**Computed maximum gap near the Fermi level and maximum atomic spin moment across point defects in crystals that contain manganese**

The table below lists the maximum gap near the Fermi level and maximum atomic spin moment of 8 point defects in crystals that contain manganese, all calculated with PBE+U in SIESTA 5.4.2. The geometries used here come from an earlier relaxation with PBEsol.

| crystal | crystal structure | defect | max. gap near the Fermi level (eV) | max. spin moment of an atom (μB) |
|---|---|---|---|---|
| Li2MnSiO4 | I-42m | O vacancy (site 2 of 2), cell of 31 atoms | 2.781 | 4.72 |
| RbMnF3 | cubic perovskite | Fe-doped, cell of 40 atoms | 3.644 | 4.69 |
| MnNiF4 | Cmmm | Mn vacancy, cell of 23 atoms | 2.421 | 4.60 |
| SrMnSbF | P4/nmm | Zn-doped, cell of 32 atoms | 0.874 | 4.56 |
| Ca3MnO4 | C2/m | 8.33% Sc, +0.5% biaxial strain in the (010) plane | 2.433 | 4.54 |
| MnCr2O4 | spinel | Mn vacancy (site 2 of 2), cell of 27 atoms | 2.059 | 4.50 |
| Mn2ZnO4 | I4_1/amd | Zn vacancy, cell of 27 atoms | 0.918 | 3.90 |
| Cs2MnF6 | Fm-3m | F vacancy, cell of 35 atoms | 1.893 | 3.70 |

The maximum gap near the Fermi level spans from 0.874 eV for Zn-doped SrMnSbF up to 3.644 eV for Fe-doped RbMnF3. As a rough rule in this table, the maximum gap near the Fermi level is larger for crystals whose maximum atomic spin moment is larger, although not every pair follows it. One pair that goes against the trend is Zn-doped SrMnSbF and the Mn vacancy in MnCr2O4. The maximum atomic spin moment is 4.56 μB for Zn-doped SrMnSbF and 4.50 μB for the Mn vacancy in MnCr2O4, while the maximum gap near the Fermi level is 0.874 eV and 2.059 eV, so the maximum gap near the Fermi level of Zn-doped SrMnSbF is smaller despite its larger maximum atomic spin moment. Despite a very similar maximum atomic spin moment, 4.56 μB and 4.54 μB, the maximum gap near the Fermi level of Zn-doped SrMnSbF (0.874 eV) is clearly different from that of Ca3MnO4 with 8.33% Sc (2.433 eV).